For 13 films that contain germanium, we calculated the ionisation energy and minimum direct gap with PBE0@PBE, using GPAW. The results are collected in the table below. The geometries were taken from a preceding relaxation with PBEsol.

| crystal | crystal structure | film | ionisation energy (eV) | minimum direct gap (eV) |
|---|---|---|---|---|
| SiGeO4(001) | P2_1/c | 4.7 Å | 9.98 | 7.035 |
| ZrGeO4(001) | I4_1/a | 7.9 Å | 9.20 | 6.732 |
| MgGeO3(001) | C2/c | 5.1 Å | 8.13 | 5.480 |
| SiGeN2O(010) | Cc | 11.3 Å | 7.90 | 4.685 |
| Al4GeO8(001) | C2/m | 15.1 Å | 8.35 | 4.635 |
| MgGeN2(010) | Pna2_1 | 16.6 Å | 6.78 | 4.268 |
| Si2Ge(110) | C2/m | 11.1 Å, H-capped | 5.46 | 2.813 |
| Si3Ge(11-20) | R3m | 5.8 Å, H-capped | 5.52 | 2.798 |
| ZnGeP2(110) | I-42d | 7.7 Å | 6.10 | 2.461 |
| SiGe(010) | Ama2 | 11.1 Å, H-capped | 5.46 | 2.382 |
| Ge2TeS(010) | Cm | 8.0 Å | 5.33 | 1.878 |
| Ca4SiGe(101) | P4/mmm | 4.1 Å | 3.28 | 1.727 |
| GeTe(11-20) | R3m | 4.2 Å | 4.95 | 1.600 |

In general, the minimum direct gap is larger where the ionisation energy is higher, with some exceptions. ZnGeP2(110) runs against this trend. Its ionisation energy is higher than that of Si2Ge(110) (6.10 eV against 5.46 eV), yet its minimum direct gap is smaller (2.461 eV against 2.813 eV). Among these crystals, SiGeO4(001) has the highest ionisation energy, 9.98 eV, and Ca4SiGe(101) the lowest, 3.28 eV.